## Films with (100) faces: calculated surface energy and work function

Using PBE in VASP, we calculated the surface energy and work function of 7 films with (100) faces, which the table below summarizes.

\begin{tabular}{lrrrr}
\hline
crystal & crystal structure & film & surface energy (J/m²) & work function (eV) \\
\hline
SrCoAgAs2(100) & P4/nmm & 4.4 Å & 0.7 & 3.2 \\
LiYAlSi2(100) & Imm2 & 8.1 Å & 1.0 & 3.8 \\
Na3WMo2O6(100) & C2/m & 15.2 Å & 1.2 & 3.1 \\
ZrCoP2(100) & P4/nmm & 3.6 Å & 1.5 & 4.4 \\
Zr4CoAu(100) & I422 & 6.7 Å & 1.7 & 3.1 \\
Y2Sc2InN5(100) & C2/m & 14.4 Å & 2.6 & 3.1 \\
TaNbCN(100) & Imm2 & 6.0 Å & 2.7 & 4.2 \\
\hline
\end{tabular}

No systematic trend connects the work function with the surface energy in the table.